Calculated maximum zone-centre phonon frequency without LO shift, elastic constant C12, volume per atom and elastic constant C13 of crystals that contain bismuth

For 8 crystals that contain bismuth, the maximum zone-centre phonon frequency without LO shift, elastic constant C12, volume per atom and elastic constant C13 given below were calculated with PET-OMat-S using UPET 0.3.1.

| crystal | structure | max. phonon at Γ, no LO shift (cm⁻¹) | C12 (GPa) | volume per atom (Å³) | C13 (GPa) |
|---|---|---|---|---|---|
| Cs5Sr2Bi3 | I4/mmm | 101 | 8.6 | 53.067 | 7 |
| SrAg2BiP | I4mm | 175 | 24.3 | 24.762 | 42 |
| Cd2BiAsSe6 | P31m | 252 | 28.6 | 27.131 | 15 |
| LaBiS3 | P3m1 | 246 | 47.6 | 26.538 | 41 |
| AgGe2BiP4 | I-4 | 342 | 55.5 | 23.925 | 49 |
| InPd2BiSb2 | R3m | 134 | 68.6 | 24.410 | 68 |
| GaCu6Bi | P-6m2 | 209 | 79.5 | 14.459 | 90 |
| CdBi2O6 | P-31m | 534 | 101.5 | 14.941 | 53 |

In most pairs of crystals, the one whose elastic constant C12 is higher has the smaller volume per atom. One departure from the trend concerns Cd2BiAsSe6 and SrAg2BiP. The elastic constant C12 is 28.6 GPa for Cd2BiAsSe6 and 24.3 GPa for SrAg2BiP, while the volume per atom is 27.131 Å³ and 24.762 Å³ respectively, so the volume per atom of Cd2BiAsSe6 is larger.